Crystals that contain sulfur compared by volume per atom and density

Below you'll find volume per atom and density for 10 crystals that contain sulfur. These are calculated values (LDA, run in SIESTA 5.4.2). The mean atomic mass is taken from the formula, not from any of the calculations.

| crystal | volume per atom (Å³) | mean atomic mass (u) | density (g/cm³) |
|---|---|---|---|
| MnAuS2 (R-3m) | 15.9 | 79.0 | 8.246 |
| CdHg2S3 (P3m1) | 24.8 | 101.6 | 6.800 |
| SnS (NiAs type) | 23.4 | 75.4 | 5.339 |
| Ag2S (Pn-3m) | 24.7 | 82.6 | 5.557 |
| Zr2Se3S (P3m1) | 23.1 | 75.2 | 5.415 |
| ZrTiSe2S2 (P3m1) | 20.7 | 60.2 | 4.836 |
| TiMoSe2S2 (P3m1) | 18.7 | 61.0 | 5.420 |
| GeS2 (Pa-3) | 17.8 | 45.6 | 4.241 |
| Sr2SO (P4/mmm) | 21.8 | 55.8 | 4.262 |
| NbPtS4 (C2/m) | 18.1 | 69.4 | 6.371 |

The density ranges from 4.241 g/cm³ for GeS2 up to 8.246 g/cm³ for MnAuS2. Crystals with a higher mean atomic mass mostly have a higher density as well, though not in every case. A case that breaks the pattern is SnS. Its mean atomic mass is higher than that of TiMoSe2S2 (75.4 u vs. 61.0 u), and still its density is lower, 5.339 g/cm³ against 5.420 g/cm³ for TiMoSe2S2. Density in g/cm³ is 1.6605 times the mean atomic mass (in u) divided by the volume per atom (in Å³).